Point defects in crystals that contain caesium and their gap between filled and empty levels and maximum atomic spin moment

Listed here are 8 point defects in crystals that contain caesium with their gap between filled and empty levels and maximum atomic spin moment. All values were calculated with PBE0 in VASP 6.6.1. Before these calculations, all structures had been relaxed with PBEsol.

| crystal | crystal structure | defect | gap between filled and empty levels (eV) | max. spin moment of an atom (μB) |
|---|---|---|---|---|
| CsF | rock salt | Cs vacancy, cell of 31 atoms | 0.0 | 0.12 |
| Cs2PtI6 | Fm-3m | Cs vacancy, cell of 35 atoms | 0.4 | 0.04 |
| CsRbSnI6 | F-43m | Sb-doped, cell of 36 atoms | 0.7 | 0.04 |
| Cs2Mg2I3Br3 | P-6m2 | Cs vacancy (site 2 of 2), cell of 29 atoms | 0.9 | 0.08 |
| Cs4LiFeBr8 | P4/mmm | Br vacancy (next to 1 Li), cell of 27 atoms | 1.1 | 3.41 |
| CsHgSb | P6_3/mmc | Ge-doped, cell of 24 atoms | 1.1 | 0.47 |
| CsICl2 | R-3m | S-doped, cell of 32 atoms | 2.2 | 0.48 |
| Cs2TiCl6 | Fm-3m | S-doped, cell of 36 atoms | 2.2 | 0.51 |

In general, a larger gap between filled and empty levels goes with a larger maximum atomic spin moment in this table, though not in every case. For Sb-doped CsRbSnI6 and the Cs vacancy in CsF, the tendency is reversed. Although Sb-doped CsRbSnI6 has the larger gap between filled and empty levels (0.7 eV against 0.0 eV), its maximum atomic spin moment of 0.04 μB is smaller than that of the Cs vacancy in CsF, 0.12 μB. S-doped CsICl2 and the Br vacancy in Cs4LiFeBr8 also depart from the tendency. The gap between filled and empty levels of S-doped CsICl2 is larger (2.2 eV versus 1.1 eV), but its maximum atomic spin moment of 0.48 μB is smaller than the 3.41 μB of the Br vacancy in Cs4LiFeBr8.